**The volume per atom and density of crystals that contain carbon**

Here we turn to 10 crystals that contain carbon. Their volume per atom and density, as calculated with PBEsol in VASP, are listed in the table that follows. Only the mean atomic mass stands apart from the calculated values, because it is determined by the formula.

```
crystal     structure  mean atomic mass (u)  volume per atom (Å³)  density (g/cm³)
Ti2Nb2C3N      I4/mmm                 41.45                10.350            6.650
ZrTi3C4          Cmmm                 35.36                10.649            5.513
Co5C8           F-43m                 30.06                10.668            4.679
Hf4Ti2CN5       P-3m1                 74.31                10.854           11.369
Nb2CO            Imm2                 53.46                11.037            8.042
ZrNbC2         P4/nmm                 52.04                11.826            7.307
Zr4MoC5          R-3m                 52.09                12.143            7.123
TiAl2Mo3C2       P3m1                 51.71                13.108            6.551
LaLuCO            R3m                 85.47                16.024            8.857
Pb6C5            C2/m                118.48                17.734           11.094
```

On the whole, crystals with a larger volume per atom also tend to have a higher mean atomic mass, although the trend is not without exceptions. TiAl2Mo3C2 is one case that doesn't fit. Its volume per atom of 13.108 Å³ is larger than the 10.854 Å³ of Hf4Ti2CN5. Its mean atomic mass of 51.71 u is lower than the 74.31 u of Hf4Ti2CN5.

A similar volume per atom does not guarantee a similar mean atomic mass. For Co5C8 and Hf4Ti2CN5 the volume per atom is 10.668 Å³ and 10.854 Å³, but the mean atomic mass is 30.06 u and 74.31 u. Of the crystals in the table, Pb6C5 has the largest volume per atom, 17.734 Å³, and Ti2Nb2C3N the smallest, 10.350 Å³.